# Outward shift of the neighbours, density of states near the Fermi level and maximum shift of a host atom across a set of gallium vacancies

In the following table, 15 gallium vacancies are compared by their outward shift of the neighbours, density of states near the Fermi level and maximum shift of a host atom. These values come from calculations with PBE in the unnamed code.

| crystal | crystal structure | defect | mean outward shift of neighbours (Å) | DOS within 0.4 eV of the Fermi level (states/eV per atom) | max. shift of a host atom (Å) |
|---|---|---|---|---|---|
| AlGa5Ru6 | Pmmm | Ga vacancy (site 2 of 3), cell of 23 atoms | −0.033 | 1.0 | 0.070 |
| Ti2AlGa | Pmmm | Ga vacancy, cell of 31 atoms | −0.004 | 0.9 | 0.041 |
| GaNi | CsCl type | Ga vacancy, cell of 31 atoms | 0.027 | 0.5 | 0.083 |
| Ga3Ge2 | R-3m | Ga vacancy (next to 6 Ga and 6 Ge), cell of 34 atoms | −0.103 | 0.4 | 0.174 |
| GaInTe2 | P4/mmm | Ga vacancy, cell of 31 atoms | 0.084 | 0.4 | 0.093 |
| Ga8AuSb | C2 | Ga vacancy (3-fold site), cell of 29 atoms | −0.079 | 0.4 | 1.118 |
| Ga2InAu2 | P6_3/mmc | Ga vacancy, cell of 29 atoms | 0.046 | 0.4 | 0.108 |
| Al5Ga3Au4 | P-43m | Ga vacancy, cell of 23 atoms | 0.011 | 0.4 | 0.053 |
| Y2Ga8Co | P4/mmm | Ga vacancy (site 2 of 3), cell of 32 atoms | −0.031 | 0.3 | 0.143 |
| Ga4In2Sb5P | Pm | Ga vacancy (site 4 of 4), cell of 23 atoms | −0.226 | 0.3 | 0.615 |
| GaInCuO4 | R3m | Ga vacancy, cell of 27 atoms | 0.190 | 0.3 | 0.302 |
| Ga2BiSb | R3m | Ga vacancy (next to 3 Bi and 1 Sb), cell of 27 atoms | −0.387 | 0.3 | 0.434 |
| Ga2In2Sb3As | R3m | Ga vacancy (next to 1 As and 3 Sb), cell of 31 atoms | −0.240 | 0.3 | 0.337 |
| AlGaAsN | P3m1 | Ga vacancy, cell of 35 atoms | 0.525 | 0.2 | 0.528 |
| Ga4B2SbP5 | P3m1 | Ga vacancy (site 1 of 4), cell of 35 atoms | −0.334 | 0.2 | 0.350 |

The maximum shift of a host atom ranges from 0.041 Å for the Ga vacancy in Ti2AlGa up to 1.118 Å for the Ga vacancy in Ga8AuSb. In most cases, a crystal with a higher density of states near the Fermi level has a smaller maximum shift of a host atom. An exception is the Ga vacancy in Ga8AuSb: its density of states near the Fermi level is higher than that of the Ga vacancy in Y2Ga8Co (0.4 states/eV per atom against 0.3 states/eV per atom), yet its maximum shift of a host atom is larger (1.118 Å against 0.143 Å). The mean maximum shift of a host atom is 0.571 Å for the 5 crystals that contain antimony and 0.160 Å for the others.